Using PBEsol within the unnamed code, we calculated the density of states near the Fermi level, shear modulus and lattice parameter c of 14 crystals of the NiAs type. The results are collected in the table.

| crystal | DOS within 0.2 eV of the Fermi level (states/eV per atom) | shear modulus (GPa) | c (Å) |
|---|---|---|---|
| PdSi | 0.5 | 32.5 | 5.3306 |
| PdSb | 0.5 | 34.9 | 5.5702 |
| TaC | 0.4 | 184.7 | 5.5223 |
| SmY | 4.4 | 18.4 | 11.6455 |
| SiPb | 0.6 | 18.7 | 7.4226 |
| RhPb | 0.4 | 39.8 | 5.7391 |
| NiSb | 0.5 | 56.7 | 5.0731 |
| PdGe | 0.5 | 26.3 | 5.5558 |
| PtSb | 0.4 | 35.2 | 5.4655 |
| HfN | 0.3 | 178.1 | 5.3910 |
| PdPb | 0.5 | 25.7 | 5.5070 |
| LaI | 0.6 | 35.7 | 9.4448 |
| SiC | 0.1 | 178.7 | 4.7400 |
| ZrSe | 0.4 | 79.7 | 7.3704 |

With some exceptions, the crystals with a higher density of states near the Fermi level show a lower shear modulus. One departure from the trend concerns LaI and PdGe: the density of states near the Fermi level of LaI is higher (0.6 states/eV per atom versus 0.5 states/eV per atom), yet its shear modulus (35.7 GPa) is higher than that of PdGe (26.3 GPa). Among the crystals considered, TaC has the highest shear modulus (184.7 GPa), while SmY has the lowest (18.4 GPa). For NiSb 56.7 GPa, PdSb 34.9 GPa, PtSb 35.2 GPa, the shear modulus follows no single direction across the steps down the group.